Mean nearest-neighbour distance, density and formation energy for crystals of space group I4/mmm that contain silicon

The following mean nearest-neighbour distance, density and formation energy of 11 crystals of space group I4/mmm that contain silicon come from calculations I ran in the unnamed code with PBEsol. Note on the table: the mean atomic mass is taken from the formula and is not a calculated quantity.

```
crystal       mean nearest-neighbour distance (Å)  density (g/cm³)  mean atomic mass (u)  formation energy (eV/atom)
HfSi2                                       2.660             8.28                    78                       -0.43
Ca2SiO4                                     1.934             3.89                    25                       -3.03
Ba2SiO4                                     2.065             6.35                    52                       -2.80
La2Ag2Si3O10                                1.903             6.59                    43                       -2.44
NiPd2Si6                                    2.414             5.45                    49                       -0.34
HfCo2Si2                                    2.342             9.02                    71                       -0.83
Ir2Si2Ge                                    2.499            10.78                   103                       -0.29
VSi3                                        2.545             4.41                    34                        0.00
Co2Ru3Si10                                  2.356             5.62                    47                       -0.42
Sr2SiO4                                     2.020             5.35                    38                       -2.94
Li2La2Si3O10                                1.836             5.10                    32                       -2.83
```

I see a general tendency for formation energy and mean nearest-neighbour distance to increase together. La2Ag2Si3O10 and Sr2SiO4 go against this: La2Ag2Si3O10 has the higher formation energy of the two (-2.44 eV/atom against -2.94 eV/atom), yet its mean nearest-neighbour distance is smaller (1.903 Å against 2.020 Å). There is a further exception in my results. For NiPd2Si6 I obtain a formation energy of -0.34 eV/atom and a mean nearest-neighbour distance of 2.414 Å, whereas for HfSi2 the values are -0.43 eV/atom and 2.660 Å. So NiPd2Si6 has the higher formation energy, yet its mean nearest-neighbour distance is smaller than that of HfSi2. The mean nearest-neighbour distance ranges from 1.836 Å for Li2La2Si3O10 to 2.660 Å for HfSi2.